### Notes on band gaps in crystals that contain oxygen

Calculated band gaps for 13 crystals that contain oxygen (LDA, VASP 6.6.1). All crystal structures had first been relaxed with PBE+D3(BJ). The mean atomic mass is not a calculated result but follows from the formula.

| crystal | band gap (eV) | mean atomic mass (u) |
|---|---|---|
| Co5BiO12 (C2/m) | 0.000 | 39 |
| Sr2CuI2O2 (I4/mmm) | 0.000 | 75 |
| WMoC2O2 (Cm) | 0.000 | 56 |
| W2S3O3 (Cmm2) | 0.000 | 64 |
| RuWO4 (P-6m2) | 0.000 | 58 |
| VWMo2SO7 (Cm) | 0.000 | 48 |
| Mg3ZnO4 (I4/mmm) | 0.956 | 25 |
| ZnSn3O4 (I4mm) | 1.228 | 61 |
| MgSnO2 (P2_1/m) | 1.659 | 44 |
| P2O3 (Pccn) | 1.867 | 22 |
| BiClO (P4/nmm) | 2.502 | 87 |
| As2O3 (Pccn) | 2.792 | 40 |
| BiClO (Pnma) | 2.936 | 87 |

For the 4 entries that contain tungsten, the mean band gap comes to 0.000 eV, against 1.549 eV for the others. The mean atomic mass does not follow the band gap in any obvious way across these crystals.